### Calculated minimum direct gaps of crystals of three elements

Ran 7 crystals of three elements in Quantum ESPRESSO with TPSS. The table lists the resulting minimum direct gaps. Before these runs, all structures were relaxed with HSE06. Mean atomic mass is not a calculated result. It follows from the formula.

```
crystal                    minimum direct gap (eV)  mean atomic mass (u)
CaSiO3 (cubic perovskite)                     5.56                 23.23
AlAgS2 (P3m1)                                 2.06                 49.74
Nb2MoO8 (Cmm2)                                1.97                 37.25
CdHgS2 (R3m)                                  0.29                 94.28
ScAlO3 (R-3c)                                 4.25                 23.99
KNbO3 (P4mm)                                  2.67                 36.00
LaAlO3 (R-3c)                                 4.15                 42.78
```

Minimum direct gap runs from 0.29 eV for CdHgS2 up to 5.56 eV for CaSiO3. Crystals with a higher mean atomic mass mostly have a smaller minimum direct gap. Not without exceptions. AlAgS2 is an exception with respect to Nb2MoO8. Its mean atomic mass is higher (49.74 u against 37.25 u), but its minimum direct gap is larger (2.06 eV against 1.97 eV).